Calculated with PET-OMAD-S in UPET: formation energy and shear modulus of 7 crystals that contain selenium.

```json
[
  {"crystal": "ZnCd3Te2Se2", "structure": "Cmm2", "formation energy (eV/atom)": -0.467, "shear modulus (GPa)": 16.2},
  {"crystal": "Li8SeS3", "structure": "Pm-3m", "formation energy (eV/atom)": -1.334, "shear modulus (GPa)": 29.7},
  {"crystal": "Zn3Be2Te3Se2", "structure": "R3m", "formation energy (eV/atom)": -0.470, "shear modulus (GPa)": 28.6},
  {"crystal": "Pd4Te5Se3", "structure": "P3m1", "formation energy (eV/atom)": -0.332, "shear modulus (GPa)": 23.8},
  {"crystal": "As2Se5", "structure": "Fdd2", "formation energy (eV/atom)": 0.018, "shear modulus (GPa)": 6.1},
  {"crystal": "Zn4Te3Se", "structure": "Amm2", "formation energy (eV/atom)": -0.453, "shear modulus (GPa)": 23.4},
  {"crystal": "ZnTl2GeSe4", "structure": "I-42m", "formation energy (eV/atom)": -0.419, "shear modulus (GPa)": 14.3}
]
```

- Sorting by shear modulus brings out an inverse trend. A higher shear modulus generally means a lower formation energy.
- Against the trend, Pd4Te5Se3 has a higher shear modulus than ZnCd3Te2Se2, 23.8 GPa against 16.2 GPa, and a formation energy that is higher, -0.332 eV/atom against -0.467 eV/atom.
- 0.018 eV/atom for As2Se5 is the highest formation energy listed. The lowest is -1.334 eV/atom, for Li8SeS3.